6 crystals of space group I4_1md listed. Their volume per atom, maximum zone-centre phonon frequency without LO shift and minimum direct gap were calculated with r2SCAN+D3(BJ)-ATM, run in the unnamed code.

| crystal | volume per atom (Å³) | max. phonon at Γ, no LO shift (cm⁻¹) | minimum direct gap (eV) |
|---|---|---|---|
| Au2IBr | 31.548 | 222 | 2.45 |
| Au2BrCl | 26.530 | 303 | 2.06 |
| Au2BrF | 22.189 | 399 | 1.15 |
| NaLuSeS | 22.170 | 269 | 2.27 |
| HfTiO4 | 11.425 | 819 | 2.94 |
| TiSnO4 | 11.211 | 787 | 2.21 |

Minimum direct gap runs from 1.15 eV for Au2BrF up to 2.94 eV for HfTiO4. Checked volume per atom against minimum direct gap. No clear relation in this set. Close in volume per atom, not in minimum direct gap. HfTiO4: 11.425 Å³ and 2.94 eV. TiSnO4: 11.211 Å³ and 2.21 eV.